How crystals of two elements compare in band gaps

For 10 crystals of two elements, we calculated the band gaps with LDA, using FLEUR, and gathered the results in the table. The atomic positions and cell shapes come from an earlier relaxation with PBE+D3(BJ). The mean atomic mass is simply worked out from the formula, not calculated like the other properties. Band gaps calculated with LDA usually come out smaller than measured ones.

\begin{tabular}{lrr}
\hline
crystal & band gap (eV) & mean atomic mass (u) \\
\hline
Mo3Se4 (R-3m) & 0.000 & 86.25 \\
NbSe2 (R-3m) & 0.000 & 83.62 \\
In2Cu (I4/mmm) & 0.000 & 97.73 \\
PdS2 (Pbca) & 0.000 & 56.85 \\
Bi2S3 (R-3m) & 0.417 & 102.83 \\
CdTe (wurtzite) & 0.488 & 120.00 \\
AsI3 (R-3) & 1.909 & 113.91 \\
BaI2 (Pnma) & 3.125 & 130.38 \\
CdCl2 (CdI2 type) & 3.166 & 61.10 \\
BaCl2 (fluorite) & 5.205 & 69.41 \\
\hline
\end{tabular}

With 3.125 eV and 3.166 eV, BaI2 and CdCl2 are almost twins in band gap. Their mean atomic mass is another matter: 130.38 u for BaI2, 61.10 u for CdCl2. Knowing the band gap of a crystal here tells you little about its mean atomic mass.